Calculations with PBEsol in SIESTA gave the band gap and mean nearest-neighbour distance of 14 sheets that contain bismuth. The table shows the results.

| crystal | band gap (eV) | mean nearest-neighbour distance (Å) |
|---|---|---|
| BiCl3 | 3.36 | 2.744 |
| Bi4Se5S | 0.94 | 2.875 |
| Bi2BrCl5 | 3.26 | 2.757 |
| Bi2Te2S | 0.90 | 2.913 |
| ZrSnBi2Br2 | 0.00 | 2.895 |
| GeSnBi4Se8 | 0.00 | 2.841 |
| Bi4Te5S | 1.03 | 3.003 |
| Bi3SbSe6 | 0.77 | 2.878 |
| BiSb3TeSe2S3 | 0.73 | 2.762 |
| Bi4TeSe5 | 0.87 | 2.929 |
| TaBiTe2Se2 | 0.00 | 2.690 |
| BiSb3Te3Se2S | 0.65 | 2.896 |
| TaBiSe4 | 0.00 | 2.634 |
| ZrHfBi2Br2 | 0.00 | 2.816 |

Knowing the band gap of a crystal here says little about its mean nearest-neighbour distance.